The table lists the Young's modulus, bulk modulus, formation energy and density of 12 crystals of space group C2/m. All values were calculated with SevenNet-l3i5 in SevenNet.

```
crystal,Young's modulus (GPa),bulk modulus (GPa),formation energy (eV/atom),density (g/cm³)
Co4Ir,268.35,203.8,0.049,12.174
Ti2Cr2C3,225.56,183.2,-0.558,5.337
AlIn6N7,179.76,142.6,0.132,7.726
Li2MgGeO4,140.17,109.9,-2.115,3.953
Sr2TaRuO6,123.21,171.2,-2.468,7.059
Zr2Cr2ReW,99.72,193.4,-0.188,10.796
Sr2RuBiO6,82.89,124.6,-1.814,6.545
LaInCu2O4,72.45,103.2,-1.704,5.689
Sb4PClO4,62.93,42.5,-0.913,5.750
Sr2PtSeO6,62.53,58.2,-1.529,5.894
ZnPb5Se2S4,35.34,20.6,-0.505,7.074
NaAu7O4,21.33,63.5,-0.223,11.274
```

The table shows a trend. Where the density is higher, the formation energy is mostly higher. The trend does not hold for Sr2TaRuO6 and Ti2Cr2C3. Density: 7.059 g/cm³ for Sr2TaRuO6, 5.337 g/cm³ for Ti2Cr2C3. Formation energy: -2.468 eV/atom for Sr2TaRuO6, -0.558 eV/atom for Ti2Cr2C3. So Sr2TaRuO6 has the higher density, but its formation energy is lower. Co4Ir has the highest density in the table, 12.174 g/cm³. Li2MgGeO4 has the lowest density, 3.953 g/cm³. These calculations do not show whether all of these crystals can be made. Some exist only on paper.